Listed below are the minimum direct gap and effective electron mass of 14 crystals of space group Cm, as calculated with PBEsol using Quantum ESPRESSO.

| crystal | minimum direct gap (eV) | electron mass (mₑ) |
|---|---|---|
| Al2InN3 | 1.63 | 0.218 |
| Cd4Te3S | 0.30 | 0.053 |
| Ga4P3F3 | 1.92 | 0.162 |
| Ga5InAs3P3 | 0.64 | 0.078 |
| Cs2Ge2Br3Cl3 | 0.75 | 0.138 |
| ScGa2N3 | 2.19 | 0.220 |
| Sc3AlBN5 | 1.12 | 0.537 |
| AlGa2In3N6 | 0.66 | 0.097 |
| Zn3SnO4 | 1.49 | 0.615 |
| Al2BAsN4 | 1.75 | 1.056 |
| MgZrAl4N6 | 3.46 | 0.961 |
| Mg3HgO4 | 0.58 | 0.269 |
| La3Al3N2O6 | 2.49 | 0.457 |
| Zr2TiGeO8 | 3.55 | 1.619 |

The effective electron masses and minimum direct gaps in the table are broadly correlated: crystals with a larger effective electron mass mostly show a larger minimum direct gap. An exception to this trend is Sc3AlBN5: its effective electron mass is larger than that of Ga4P3F3 (0.537 mₑ vs 0.162 mₑ), yet its minimum direct gap is smaller (1.12 eV vs 1.92 eV). An additional case in which the trend is not obeyed is given by Zn3SnO4 and ScGa2N3. Of the two, the larger effective electron mass is found for Zn3SnO4, at 0.615 mₑ versus 0.220 mₑ, while the minimum direct gap of Zn3SnO4 is smaller, at 1.49 eV versus 2.19 eV. Averaged over the 4 crystals that contain gallium, the effective electron mass is 0.139 mₑ. For the other crystals, the average is 0.592 mₑ.